### Calculated formation energy, density and elastic constant C11 for crystals that contain copper

Values of formation energy, density and elastic constant C11 for 9 crystals that contain copper are given below. They were computed with UPET using PET-OMat-S.

```
crystal             formation energy (eV/atom)  density (g/cm³)  C11 (GPa)
RbInCuN2 (P-4m2)                        0.4347              4.8         45
Cu2AgSb (F-43m)                         0.2212              8.8         63
NiCuAuSn (F-43m)                        0.0633             11.5         90
Ti2Nb2Cu5Ag (P4mm)                      0.0384              7.9        143
Cu6PtAs (Fm-3m)                        −0.0452             10.4        187
Al6CuIrMo (I4mm)                       −0.1727              5.5        123
Al4CuRu (P4/nmm)                       −0.2468              4.6        149
Na2LiCuS2 (P-6m2)                      −0.9142              2.8        109
Sm2CuS4 (I4/mmm)                       −1.3653              5.6        159
```

Of all entries, Cu6PtAs has the highest elastic constant C11, at 187 GPa, and RbInCuN2 the lowest, at 45 GPa. Elastic constant C11 and formation energy tend to move in opposite directions across the table. The tendency does not hold for Cu6PtAs compared with Na2LiCuS2. Although Cu6PtAs has the higher elastic constant C11 (187 GPa, against 109 GPa for Na2LiCuS2), its formation energy of −0.0452 eV/atom is higher than the −0.9142 eV/atom of Na2LiCuS2.